This data set lists the lattice parameter b, lattice parameter c and volume per atom of 8 crystals of space group Pmc2_1 that contain carbon, all calculated with r2SCAN in the unnamed code.

\begin{tabular}{lrrr}
\hline
crystal & b (Å) & c (Å) & volume per atom (Å³) \\
\hline
WMoC2 & 5.82 & 5.04 & 10.38 \\
Nb3BC & 6.10 & 6.11 & 12.24 \\
Ta2SiC & 5.66 & 6.28 & 14.03 \\
Ti2SiC & 4.71 & 6.32 & 11.81 \\
Nb2SiC & 5.66 & 6.33 & 14.22 \\
Hf2SiC & 4.99 & 6.65 & 14.14 \\
ZrHfSiC & 5.03 & 6.72 & 14.38 \\
Zr2SiC & 5.07 & 6.78 & 14.67 \\
\hline
\end{tabular}

- The lattice parameter c ranges from 5.04 Å for WMoC2 up to 6.78 Å for Zr2SiC.
- In general, the volume per atom follows the lattice parameter c: where the lattice parameter c is larger, the volume per atom is usually larger too.
- One departure from this trend is Ti2SiC: its lattice parameter c of 6.32 Å is larger than that of Nb3BC (6.11 Å), yet its volume per atom, 11.81 Å³, is smaller than the 12.24 Å³ of Nb3BC.
- Ti2SiC and Nb2SiC have nearly the same lattice parameter c, 6.32 Å and 6.33 Å, but clearly different volumes per atom, 11.81 Å³ and 14.22 Å³.
- The lattice parameter c follows no single direction through the series Ti2SiC 6.32 Å, Zr2SiC 6.78 Å, Hf2SiC 6.65 Å, in which only one element changes, going down its group.